Calculated values of the maximum atomic spin moments are reported for 9 crystals of space group Fm-3m. CP2K was used throughout, with PBEsol as the method. The atomic positions and cell parameters had been optimized with r2SCAN before these calculations were performed. The values of the mean atomic mass follow from the formula of each crystal and are not computed quantities.

\begin{tabular}{lrr}
\hline
crystal & mean atomic mass (u) & max. spin moment of an atom (μB) \\
\hline
K3MoI6 & 97 & 0.000 \\
K3MoCl6 & 43 & 0.000 \\
Ba2HfRuO6 & 65 & 1.422 \\
Sr2NiWO6 & 51 & 1.623 \\
Ba2NiWO6 & 61 & 1.631 \\
NiWPb2O6 & 75 & 1.635 \\
Ba2AlOsO6 & 59 & 1.875 \\
Fe7Co & 56 & 2.615 \\
Ba2NbFeO6 & 52 & 4.133 \\
\hline
\end{tabular}

When the maximum atomic spin moment is compared with the mean atomic mass, no clear pattern emerges.

It should be kept in mind that such calculations give no indication of whether every one of these crystals can be synthesized. Some are known only on paper.